# Formation energy, minimum optical phonon frequency and volume per atom of crystals that contain carbon

The table lists the formation energy, minimum optical phonon frequency and volume per atom of 9 crystals that contain carbon, calculated with SevenNet-l3i5 in SevenNet.

```
crystal	structure	formation energy (eV/atom)	min. optical phonon at Γ (cm⁻¹)	volume per atom (Å³)
Nb2AlCN2	I4mm	-0.79	71.89	10.494
HfTa2W2C5	Imm2	-0.40	-77.70	11.191
Hf2AlW2C3	P-3m1	-0.32	-171.68	13.526
LaCo2C2	I4/mmm	-0.22	78.78	12.550
Al4C3	R-3m	-0.16	168.22	11.656
Mg4GeC	P4/mmm	0.09	91.78	17.452
HfSi5SnC5	P3m1	0.14	16.93	13.247
Cd3TeC	Pmmm	0.46	-35.16	23.956
HfSiSnC	P3m1	0.46	62.11	19.341
```

On the whole, the volume per atom rises with the formation energy. Compare Al4C3 with Hf2AlW2C3: the formation energy is −0.16 eV/atom against −0.32 eV/atom, so higher for Al4C3, while the volume per atom of Al4C3 is smaller, 11.656 Å³ against 13.526 Å³. Of the entries, 3 contain aluminium. Their mean formation energy is −0.42 eV/atom, compared with 0.09 eV/atom for the others.

Where a phonon frequency in the table is negative, it should be read as imaginary, and the structure is then not stable in this arrangement.